# Electron affinity, band gap and ionisation energy across a set of films with (010) faces

This table collects calculated values for 20 films with (010) faces. The properties shown are electron affinity, band gap and ionisation energy, and every value comes from PBE calculations in Quantum ESPRESSO. The atomic positions and cell shapes come from an earlier relaxation with PBEsol.

```
crystal          crystal structure                              film  electron affinity (eV)  band gap (eV)  ionisation energy (eV)
YSc2N3(010)                   Immm                             6.9 Å                    3.12            0.2                     3.3
ZrO2(010)                   P2_1/c                             5.2 Å                    1.66            2.1                     3.8
Cd2BiAs(010)                     –            8 Å, Bi at the surface                    3.76            0.3                     4.0
ZrS2(010)                   P2_1/c                            12.7 Å                    3.36            0.8                     4.1
Sc2GeTe3Se(010)               Imm2                             8.7 Å                    4.15            0.3                     4.4
Si3GeH(010)                      –  13 Å, H-capped, H at the surface                    3.84            0.6                     4.5
CdAs(010)                        –            8 Å, As at the surface                    3.86            0.7                     4.6
GaIn2As3(010)                   Cc                            19.0 Å                    4.34            0.5                     4.8
BaSn2PbS4(010)                   –           12 Å, Pb at the surface                    3.10            1.8                     4.9
In2IBr(010)                   Amm2                            11.6 Å                    3.59            1.3                     4.9
CdHg2Te3(010)                 Imm2                            20.7 Å                    4.60            0.4                     5.0
Cu2BrCl(010)                Pmc2_1                            19.9 Å                    4.13            0.9                     5.0
SnS(010)                      Pnma                             8.1 Å                    3.98            1.1                     5.1
Al2InP3(010)                  Imm2                            17.8 Å                    4.48            1.0                     5.5
Nb2O5(010)                    Pmmn                             6.4 Å                    3.90            1.9                     5.8
ZnGeN2(010)                 Pna2_1                             9.6 Å                    4.30            1.7                     6.0
LiC(010)                      Immm                            12.0 Å                    3.50            2.7                     6.2
ZrHfS4(010)                 P2_1/c                            12.5 Å                    5.44            1.0                     6.4
HfSiO4(010)                   Cmmm                            16.3 Å                    5.45            1.5                     7.0
TiO2(010)                     Pbcn                            11.0 Å                    4.41            2.7                     7.1
```

Comparing any two crystals in the table, the one with the larger electron affinity will usually have the higher ionisation energy too. This is a general pattern rather than a rule without exceptions. We can see an exception when we compare GaIn2As3(010) with LiC(010). GaIn2As3(010) has the larger electron affinity (4.34 eV against 3.50 eV), and yet its ionisation energy of 4.8 eV is lower than the 6.2 eV of LiC(010). The crystal with the largest electron affinity is HfSiO4(010) (5.45 eV), and the one with the smallest electron affinity is ZrO2(010) (1.66 eV). It is instructive to compare GaIn2As3(010) with TiO2(010). Their electron affinity is almost the same (4.34 eV and 4.41 eV), yet the ionisation energy is 4.8 eV for GaIn2As3(010) and 7.1 eV for TiO2(010).